Below are 17 crystals of space group P3m1 with their density and volume per atom. The values were calculated with r2SCAN, using VASP 6.6.1. The mean atomic masses are taken from the formulas and were not calculated.

| crystal | density (g/cm³) | volume per atom (Å³) | mean atomic mass (u) |
|---|---|---|---|
| Al3B3PN5 | 3.11 | 9.5 | 17.87 |
| ScAl3N4 | 3.32 | 11.4 | 22.74 |
| AlSiP | 2.33 | 20.5 | 28.68 |
| B3As2N | 4.85 | 11.2 | 32.71 |
| Ga5BP2N4 | 5.14 | 12.8 | 39.78 |
| SiSnP2 | 3.23 | 26.8 | 52.19 |
| Si3Sn2C | 4.41 | 20.9 | 55.61 |
| Si3Ge5 | 4.29 | 21.7 | 55.93 |
| AlInAsP | 4.24 | 24.2 | 61.92 |
| Ru2Mo2P3C | 7.85 | 13.2 | 62.37 |
| ZrHf2TiC2N2 | 9.77 | 11.6 | 68.51 |
| MgCdSe2 | 4.44 | 27.5 | 73.66 |
| Al2GaB3Sb6 | 5.21 | 23.6 | 73.89 |
| TiWSeS | 9.15 | 15.5 | 85.68 |
| ZnSnPbSe3 | 5.37 | 32.4 | 104.70 |
| Hg4SeS3 | 7.50 | 27.0 | 122.19 |
| La2InAu2Ge | 9.41 | 25.3 | 143.20 |

In most cases, the crystal with the larger volume per atom also has the higher mean atomic mass. An exception is SiSnP2: its volume per atom is larger than that of TiWSeS (26.8 Å³ against 15.5 Å³), yet its mean atomic mass is lower (52.19 u against 85.68 u). The volume per atom ranges from 9.5 Å³ for Al3B3PN5 to 32.4 Å³ for ZnSnPbSe3.